Computed values for crystals of space group I-42m: volume per atom and lattice parameter c

For 7 crystals of space group I-42m, we collect here the volume per atom and lattice parameter c as calculated with PBEsol+D3(BJ) using SIESTA. Unlike the other columns, the mean atomic mass comes from the formula alone rather than from the calculations.

\begin{tabular}{lrrr}
\hline
crystal & volume per atom (Å³) & mean atomic mass (u) & c (Å) \\
\hline
GaAgHg2Te4 & 31.5 & 136 & 12.5238 \\
CdAu2SnS4 & 23.1 & 94 & 11.4191 \\
Ga3AlAs4 & 22.5 & 67 & 11.2981 \\
CdCu2SnS4 & 20.3 & 61 & 10.7219 \\
Li2CdSnS4 & 21.4 & 47 & 10.9602 \\
AlGa3P4 & 20.0 & 45 & 10.8608 \\
Ga3AlN4 & 11.1 & 37 & 8.9146 \\
\hline
\end{tabular}

The volume per atom and the lattice parameter c tend to rise together, with a larger volume per atom generally accompanied by a larger lattice parameter c. Not every crystal follows this pattern. Compare CdCu2SnS4 and AlGa3P4, whose volume per atom values are 20.3 Å³ and 20.0 Å³, respectively. Although the volume per atom of CdCu2SnS4 is larger, its lattice parameter c (10.7219 Å) is smaller than that of AlGa3P4 (10.8608 Å). On average, the lattice parameter c comes to 10.3578 Å for the 3 crystals that contain aluminium and to 11.4062 Å for the others.